# Computed formation energy, band gap on the k-point mesh and maximum atomic spin moment of crystals of space group Ima2 that contain oxygen

The formation energy, band gap on the k-point mesh and maximum atomic spin moment of 9 crystals of space group Ima2 that contain oxygen were calculated with PBE+U in VASP and are gathered in the table that follows. A gap below 0.1 eV counts as zero. The column of mean atomic masses is derived from the formulas and is independent of the calculations.

```
crystal,formation energy (eV/atom),mean atomic mass (u),gap on the k-point mesh (eV),max. spin moment of an atom (μB)
NbVZn2O7,-2.218,35.15,2.0,0.00
RbVReO6,-2.289,46.51,1.3,1.00
GaCd2NiO5,-1.463,48.14,0.0,1.54
Ba2VGaO5,-2.744,52.81,1.6,1.88
TaNbCo2O7,-2.367,45.79,1.9,2.73
Ta2CdCoO7,-2.587,58.66,2.1,2.75
Ba2MnCoO5,-2.343,52.06,0.5,3.85
Sr2ScFeO5,-3.025,39.56,2.8,4.15
Sr2InFeO5,-2.446,47.32,1.3,4.21
```

Crystals with a larger maximum atomic spin moment tend to have a lower formation energy, though the trend is not strict. Compare Ba2MnCoO5 with Ba2VGaO5. The former has the larger maximum atomic spin moment, 3.85 μB against 1.88 μB, but its formation energy is higher, -2.343 eV/atom against -2.744 eV/atom. A mean maximum atomic spin moment of 0.96 μB is found for the 3 crystals that contain vanadium, compared with 3.21 μB for all other entries.